**Formation energies of crystals that contain silicon**

The table lists 17 crystals that contain silicon together with their formation energies, as calculated with PBE in VASP 6.6.1. We did not calculate the mean atomic mass. It is simply worked out from the formula.

| crystal | structure | mean atomic mass (u) | formation energy (eV/atom) |
|---|---|---|---|
| TaIrSi | Pnma | 133.8 | −0.810 |
| SiGe6Sn | Pm | 72.8 | 0.046 |
| SiSn11 | Cm | 111.2 | 0.043 |
| NiIrRu2Si8 | R3m | 56.5 | −0.350 |
| SiSn | Pm | 73.4 | 0.173 |
| Si4PbC5 | P3m1 | 38.0 | 0.250 |
| VSi | rock salt | 39.5 | −0.003 |
| Ni3Si2Ge | Pmmn | 50.8 | −0.357 |
| Si2Ge3Pb | C222 | 80.2 | 0.172 |
| W3MoSi6Ge2 | C2/m | 80.1 | −0.254 |
| HfTa3Si4 | Pmm2 | 104.2 | −0.292 |
| Ni2PtRuSi2Ge2 | P1 | 76.9 | −0.455 |
| HoFe2Ni2Si2 | Pnnm | 64.3 | −0.537 |
| LaFe2SiB | Cmcm | 57.9 | −0.314 |
| SiGe3O8 | Pmmm | 31.2 | −1.836 |
| PtSi | P2_13 | 111.6 | −0.473 |
| Ca3MnAl9Si5 | P-62m | 31.0 | −0.232 |

- Of the crystals in the table, Si4PbC5 has the highest formation energy, at 0.250 eV/atom, and SiGe3O8 the lowest, at −1.836 eV/atom.
- Put side by side, the mean atomic mass and formation energy values show no clear pattern.
- SiGe3O8 and Ca3MnAl9Si5 have almost the same mean atomic mass (31.2 u and 31.0 u), but their formation energy differs clearly, −1.836 eV/atom against −0.232 eV/atom.
- The mean formation energy is 0.087 eV/atom among the 3 crystals that contain tin and −0.392 eV/atom among those that don't.